# Density, transverse speed of sound, longitudinal speed of sound and Poisson's ratio of crystals of space group Cmmm

For 7 crystals of space group Cmmm, the density, transverse speed of sound, longitudinal speed of sound and Poisson's ratio were calculated with MACE-MPA-0+D3(BJ) using MACE, and the results are collected in the table below.

| crystal | density (g/cm³) | transverse speed of sound (km/s) | longitudinal speed of sound (km/s) | Poisson's ratio |
|---|---|---|---|---|
| KLiTa2O6 | 6.73 | 3.90 | 6.36 | 0.200 |
| Ba2SrSn3O9 | 6.76 | 3.57 | 6.16 | 0.247 |
| TiSiO4 | 4.26 | 6.09 | 10.54 | 0.249 |
| SrCaHf2O6 | 7.23 | 3.70 | 6.40 | 0.249 |
| Ba3ZrHf2O9 | 7.50 | 3.59 | 6.23 | 0.251 |
| SiGe2PbO8 | 6.90 | 4.07 | 7.16 | 0.262 |
| Lu3NbO7 | 8.58 | 3.28 | 5.88 | 0.274 |

The density and the Poisson's ratio broadly move together. A crystal with a higher density will usually have a higher Poisson's ratio, though not always. The trend does not hold everywhere. Compare Ba2SrSn3O9 and TiSiO4, with a density of 6.76 g/cm³ and 4.26 g/cm³ respectively. Although Ba2SrSn3O9 has the higher density, its Poisson's ratio of 0.247 is lower than the 0.249 found for TiSiO4. With a density of 6.73 g/cm³, KLiTa2O6 is very close to Ba2SrSn3O9 (6.76 g/cm³), but the Poisson's ratio differs markedly between the two (0.200 against 0.247).